The ionisation energy and mean nearest-neighbour distance given here for 14 films with (100) faces that contain selenium came from r2SCAN calculations run in VASP.

| crystal | crystal structure | film | ionisation energy (eV) | mean nearest-neighbour distance (Å) |
|---|---|---|---|---|
| Pb4TeSeS2(100) | C2/m | 14.0 Å | 5.531 | 2.82 |
| CdCu2GeSe4(100) | I-42m | 8.6 Å | 5.645 | 2.36 |
| Pb5SeS4(100) | C2/m | 18.5 Å | 4.671 | 2.83 |
| Hg3Te2Se(100) | I-4m2 | 9.0 Å | 5.215 | 2.70 |
| Sn3TeSe2(100) | Immm | 4.4 Å | 4.580 | 2.79 |
| Cd5TeSe2S2(100) | I-4m2 | 8.6 Å | 5.652 | 2.58 |
| Pb2SeS(100) | Pmn2_1 | 8.6 Å | 4.696 | 2.80 |
| Mg5Te3Se2(100) | C2/m | 4.6 Å | 5.583 | 2.71 |
| Zn5SeS4(100) | Imm2 | 5.7 Å | 6.183 | 2.29 |
| Cd2TeSe(100) | Pmn2_1 | 4.5 Å | 5.818 | 2.64 |
| MgZn3CdSe5(100) | Imm2 | 6.1 Å | 5.845 | 2.46 |
| ZrSeO(100) | P4/nmm | 3.6 Å | 5.913 | 2.33 |
| Sn4PbTe4Se(100) | I4/mmm | 4.4 Å | 4.841 | 2.93 |
| Cd5SeS4(100) | Imm2 | 6.2 Å | 6.053 | 2.50 |

Of all entries, Sn4PbTe4Se(100) had the largest mean nearest-neighbour distance, at 2.93 Å, and Zn5SeS4(100) the smallest, at 2.29 Å. Where the ionisation energy was higher, the mean nearest-neighbour distance was mostly smaller. An example that did not follow was Sn4PbTe4Se(100) against Sn3TeSe2(100). The ionisation energy was 4.841 eV for Sn4PbTe4Se(100) and 4.580 eV for Sn3TeSe2(100), yet the mean nearest-neighbour distance of Sn4PbTe4Se(100) (2.93 Å) was larger than that of Sn3TeSe2(100) (2.79 Å).